This section reports calculated density of states near the Fermi level, defect formation energy and maximum shift of a host atom for 12 point defects in crystals that contain germanium. All values come from r2SCAN calculations carried out in the unnamed plane-wave code.

```json
[
  {"crystal": "Ge2Sn", "crystal structure": "P3m1", "defect": "F interstitial, cell of 25 atoms", "DOS within 0.4 eV of the Fermi level (states/eV per atom)": 0.128, "defect formation energy (eV)": -2.05, "max. shift of a host atom (Å)": 0.03},
  {"crystal": "Si2GeC", "crystal structure": "P3m1", "defect": "Ge vacancy, cell of 35 atoms", "DOS within 0.4 eV of the Fermi level (states/eV per atom)": 0.128, "defect formation energy (eV)": -0.80, "max. shift of a host atom (Å)": 0.52},
  {"crystal": "WSiGe", "crystal structure": "C2/m", "defect": "Si-on-Ge antisite, cell of 36 atoms", "DOS within 0.4 eV of the Fermi level (states/eV per atom)": 0.152, "defect formation energy (eV)": -0.61, "max. shift of a host atom (Å)": 0.03},
  {"crystal": "Ge7Sn", "crystal structure": "R3m", "defect": "Sn-on-Ge antisite (site 6 of 7), cell of 32 atoms", "DOS within 0.4 eV of the Fermi level (states/eV per atom)": 0.046, "defect formation energy (eV)": 0.24, "max. shift of a host atom (Å)": 0.13},
  {"crystal": "Si2GeSnC2", "crystal structure": "P3m1", "defect": "Ge-on-Si antisite (next to 4 C), cell of 24 atoms", "DOS within 0.4 eV of the Fermi level (states/eV per atom)": 0.087, "defect formation energy (eV)": 0.65, "max. shift of a host atom (Å)": 0.09},
  {"crystal": "TiWSiGe", "crystal structure": "Pmm2", "defect": "Ge-on-W antisite, cell of 32 atoms", "DOS within 0.4 eV of the Fermi level (states/eV per atom)": 0.431, "defect formation energy (eV)": 1.16, "max. shift of a host atom (Å)": 0.16},
  {"crystal": "SiGeSn2", "crystal structure": "P3m1", "defect": "Si vacancy (next to 1 Ge and 3 Sn), cell of 31 atoms", "DOS within 0.4 eV of the Fermi level (states/eV per atom)": 0.194, "defect formation energy (eV)": 1.38, "max. shift of a host atom (Å)": 0.62},
  {"crystal": "Ti3TaSi3Ge", "crystal structure": "Pmm2", "defect": "Si-on-Ti antisite (site 3 of 3), cell of 32 atoms", "DOS within 0.4 eV of the Fermi level (states/eV per atom)": 0.495, "defect formation energy (eV)": 1.66, "max. shift of a host atom (Å)": 0.38},
  {"crystal": "Ge2Sn3C", "crystal structure": "P3m1", "defect": "Ge interstitial, cell of 25 atoms", "DOS within 0.4 eV of the Fermi level (states/eV per atom)": 0.237, "defect formation energy (eV)": 1.87, "max. shift of a host atom (Å)": 0.82},
  {"crystal": "Ti6Ni16Ge7", "crystal structure": "Fm-3m", "defect": "Ge vacancy (site 2 of 2), cell of 28 atoms", "DOS within 0.4 eV of the Fermi level (states/eV per atom)": 0.686, "defect formation energy (eV)": 2.43, "max. shift of a host atom (Å)": 0.11},
  {"crystal": "Sc5Ta5Ge6", "crystal structure": "Pm", "defect": "Ge vacancy (site 1 of 6), cell of 31 atoms", "DOS within 0.4 eV of the Fermi level (states/eV per atom)": 0.603, "defect formation energy (eV)": 3.59, "max. shift of a host atom (Å)": 0.39},
  {"crystal": "Zr2TaGe2", "crystal structure": "P4/mbm", "defect": "Zr vacancy, cell of 39 atoms", "DOS within 0.4 eV of the Fermi level (states/eV per atom)": 0.496, "defect formation energy (eV)": 4.15, "max. shift of a host atom (Å)": 0.20}
]
```

The highest density of states near the Fermi level in the table belongs to the Ge vacancy in Ti6Ni16Ge7 (0.686 states/eV per atom). The lowest density of states near the Fermi level belongs to the Sn-on-Ge antisite in Ge7Sn (0.046 states/eV per atom). Crystals with a higher defect formation energy tend, on the whole, to have a higher density of states near the Fermi level as well. The Sn-on-Ge antisite in Ge7Sn and the F interstitial in Ge2Sn illustrate an exception: the defect formation energy of the Sn-on-Ge antisite in Ge7Sn (0.24 eV) is higher than that of the F interstitial in Ge2Sn (−2.05 eV), but the density of states near the Fermi level of the Sn-on-Ge antisite in Ge7Sn (0.046 states/eV per atom) is lower than that of the F interstitial in Ge2Sn (0.128 states/eV per atom). Averaged over the 3 crystals that contain titanium, the density of states near the Fermi level is 0.537 states/eV per atom. For the remaining crystals the average is 0.230 states/eV per atom.

Each defect is neutral, and the energies given correspond to exchange of atoms with the pure elements.